# Maximum shift of a host atom and defect formation energy in a set of calcium vacancies

The table below gives the maximum shift of a host atom and defect formation energy of 7 calcium vacancies, calculated with PBE in VASP 6.6.1.

| crystal | crystal structure | defect | max. shift of a host atom (Å) | defect formation energy (eV) |
|---|---|---|---|---|
| CaH2 | Pnma | Ca vacancy, cell of 23 atoms | 2.841 | 3.6 |
| CaMgH4 | P2_1/m | Ca vacancy, cell of 23 atoms | 1.955 | 3.3 |
| CaLaAlO4 | I4mm | Ca vacancy, cell of 34 atoms | 0.224 | 8.0 |
| CaZrIn3Sn3 | P4mm | Ca vacancy, cell of 31 atoms | 0.221 | 1.5 |
| CaZrPt6 | P4/mmm | Ca vacancy, cell of 31 atoms | 0.143 | 3.6 |
| Ca3PCl3 | Pm-3m | Ca vacancy, cell of 27 atoms | 0.113 | 5.1 |
| CaAg | Cmcm | Ca vacancy, cell of 23 atoms | 0.108 | 1.9 |

There is no evident trend linking the defect formation energy to the maximum shift of a host atom across these entries. The largest maximum shift of a host atom in the table belongs to the Ca vacancy in CaH2 (2.841 Å). The smallest maximum shift of a host atom belongs to the Ca vacancy in CaAg (0.108 Å).